# Density, formation energy and volume per atom of crystals with the Heusler structure that contain nickel from calculation

The following table reports calculated density, formation energy and volume per atom for 21 crystals with the Heusler structure that contain nickel, obtained with SevenNet-l3i5 in SevenNet. The mean atomic mass listed in the table is not a calculated quantity but follows directly from the chemical formula.

| crystal | density (g/cm³) | formation energy (eV/atom) | mean atomic mass (u) | volume per atom (Å³) |
|---|---|---|---|---|
| VNi2Sn | 8.63 | −0.14 | 71.76 | 13.81 |
| MnNi2Sn | 8.73 | −0.20 | 72.76 | 13.83 |
| Ni2ReSn | 12.41 | 0.25 | 105.58 | 14.13 |
| NiCu2Sb | 8.95 | 0.13 | 76.89 | 14.27 |
| MnNi2Si | 7.25 | −0.39 | 50.10 | 11.47 |
| VNi2Si | 7.04 | −0.36 | 49.10 | 11.59 |
| Co2NiGe | 8.94 | −0.14 | 62.30 | 11.57 |
| LiGa2Ni | 6.57 | −0.39 | 51.27 | 12.96 |
| Ni2RuSn | 10.13 | −0.01 | 84.29 | 13.82 |
| NiCu2Pb | 10.90 | 0.27 | 98.25 | 14.97 |
| NiCu2Sn | 9.09 | 0.02 | 76.12 | 13.91 |
| Ni2RuGe | 9.52 | 0.05 | 72.77 | 12.69 |
| Ni2PdSn | 10.04 | −0.23 | 85.63 | 14.17 |
| Ni2AgSn | 9.59 | −0.06 | 85.99 | 14.88 |
| Ni2PtSn | 12.68 | −0.23 | 107.79 | 14.12 |
| TiAlNi2 | 6.26 | −0.65 | 48.06 | 12.75 |
| Ni2OsSi | 11.44 | 0.17 | 83.93 | 12.18 |
| AlNiRu2 | 9.21 | −0.18 | 71.95 | 12.98 |
| FeNi2Si | 7.28 | −0.32 | 50.33 | 11.48 |
| Fe2CoNi | 8.86 | −0.07 | 57.33 | 10.75 |
| Ni2WSn | 12.29 | 0.12 | 104.98 | 14.19 |

The density and the formation energy are positively correlated: where the density is higher, the formation energy is usually higher too. This trend is not without exceptions. Ni2PtSn has a higher density than NiCu2Sb (12.68 g/cm³ against 8.95 g/cm³), yet its formation energy is lower (−0.23 eV/atom against 0.13 eV/atom). Separating the 3 crystals that contain copper from the rest gives mean values of the formation energy of 0.14 eV/atom and −0.15 eV/atom, respectively. Among the crystals considered, NiCu2Pb has the highest formation energy (0.27 eV/atom), whereas TiAlNi2 has the lowest formation energy (−0.65 eV/atom).